Computed maximum atomic spin moment and maximum gap near the Fermi level for a set of point defects in crystals that contain phosphorus

Using CP2K, we computed the maximum atomic spin moment and maximum gap near the Fermi level of 11 point defects in crystals that contain phosphorus at the PBE level. The results are listed in the table. Structural relaxation had been carried out separately with PBEsol before the properties were computed.

\begin{tabular}{lrrrr}
\hline
crystal & crystal structure & defect & max. spin moment of an atom (μB) & max. gap near the Fermi level (eV) \\
\hline
Sc3PO7 & R3m & 14.3\% F & 0.3 & 3.791 \\
MnP2O6 & P-31m & O interstitial, cell of 28 atoms & 4.9 & 2.386 \\
MoPO5 & P4/n & P-on-Mo antisite, cell of 28 atoms & 1.0 & 1.905 \\
AlP & wurtzite & Al vacancy, cell of 47 atoms & 0.6 & 1.668 \\
Ba2PCl & R-3m & 14.3\% O & 0.2 & 1.385 \\
BaSrPI & R3m & Ba vacancy, cell of 27 atoms & 0.5 & 1.263 \\
K4ZnP2 & R-3m & K vacancy (10-fold site), +1\% biaxial strain in the (0001) plane, cell of 27 atoms & 0.2 & 0.982 \\
Cs2SiAsP & Ima2 & P-on-Si antisite, cell of 30 atoms & 0.2 & 0.532 \\
K4HgAsP & R3m & Si-doped, cell of 28 atoms & 0.6 & 0.516 \\
RuP4 & P-1 & Co-doped, cell of 30 atoms & 0.6 & 0.313 \\
LiCrPBr & P3m1 & Te-doped, cell of 36 atoms & 3.4 & 0.258 \\
\hline
\end{tabular}

Across the crystals listed, the maximum gap near the Fermi level gives no reliable indication of the maximum atomic spin moment. With a maximum gap near the Fermi level of 3.791 eV, Sc3PO7 with 14.3% F stands at the upper end of the range, while Te-doped LiCrPBr, at 0.258 eV, marks the lower end.